Calculated ionisation energy, band gap and electron affinity of sheets that contain antimony

Each row of the table below is one of 9 sheets that contain antimony. The columns give the ionisation energy, band gap and electron affinity, which we calculated with r2SCAN+rVV10 in VASP. We did not relax the structures in this step. They had already been relaxed with r2SCAN+D3(BJ).

```
crystal,form,ionisation energy (eV),band gap (eV),electron affinity (eV)
SbPO4,single layer,6.985,5.0,1.986
SbAsO4,single layer,6.985,4.3,2.719
Ge3Sb2O9,2 layers,5.887,3.9,1.996
BiSbTeSe2,"parallel, Se over Bi",5.707,1.0,4.703
Sb2S3,2 layers,5.627,1.5,4.099
AgSbP2Se6,2 layers,5.562,1.4,4.117
Sb2Se3,3 layers,5.279,0.4,4.918
Bi2Sb2Te5Se,2 layers,5.138,0.6,4.525
Sb6Te7Se2,2 layers,5.005,0.6,4.401
```

Of all the crystals, Sb2Se3 had the largest electron affinity (4.918 eV), while SbPO4 had the smallest (1.986 eV). Next we compared the electron affinity with the band gap. Crystals with a larger electron affinity mostly had a smaller band gap, though not in every case. Not all crystals followed this. Compared with Sb6Te7Se2, BiSbTeSe2 had a larger electron affinity, 4.703 eV against 4.401 eV, and still a larger band gap, 1.0 eV against 0.6 eV. It was also useful to average by group. For the 3 crystals that contain oxygen, the mean electron affinity came to 2.234 eV, compared with 4.460 eV for the remaining crystals.